Each row of the table belongs to one of 19 films with (010) faces that contain phosphorus and gives mean nearest-neighbour distance and surface energy, calculated with SevenNet-0 in SevenNet 0.13.0.

```
crystal,crystal structure,film,mean nearest-neighbour distance (Å),surface energy (J/m²)
In3Sb2P(010),Imm2,20.1 Å,2.685,0.283
Ga4InSb4P(010),Cm,4.3 Å,2.545,0.286
In6Sb2AsP3(010),Cm,6.5 Å,2.625,0.341
Ni2PI(010),Cm,3.7 Å,2.187,0.350
AlIn4Sb2P3(010),R3m,6.4 Å,2.562,0.416
GaIn4As4P(010),Imm2,6.3 Å,2.582,0.453
Al2AsP(010),Cm,4.0 Å,2.347,0.562
Al2Ga2InAs2P3(010),Cm,6.0 Å,2.388,0.637
Al3GaAs3P(010),Cm,6.0 Å,2.390,0.640
AlGa2AsP2(010),Cm,7.8 Å,2.360,0.690
AlGa5P6(010),Cm,17.5 Å,2.363,0.693
Al3Ga2P4N(010),Cm,5.6 Å,2.162,0.719
Pd3P(010),Pnma,11.1 Å,2.346,1.028
ZrP2(010),Pnma,7.0 Å,2.428,1.118
Ru2AsP(010),Pmn2_1,5.6 Å,2.376,1.223
Nb2AsP(010),Pc,9.6 Å,2.514,1.380
Ta2AsP(010),Imm2,6.8 Å,2.551,1.837
TaNbAsP(010),Imm2,5.1 Å,2.542,1.877
NbMnP(010),Pnma,5.4 Å,2.397,2.178
```

At the top of the range, In3Sb2P(010) reaches a mean nearest-neighbour distance of 2.685 Å. At the bottom stands Al3Ga2P4N(010) with 2.162 Å. No clear link between the mean nearest-neighbour distance and the surface energy can be seen here. The mean nearest-neighbour distance hardly separates Al3GaAs3P(010) (2.390 Å) from NbMnP(010) (2.397 Å). Their surface energy, however, does: 0.640 J/m² for Al3GaAs3P(010) and 2.178 J/m² for NbMnP(010).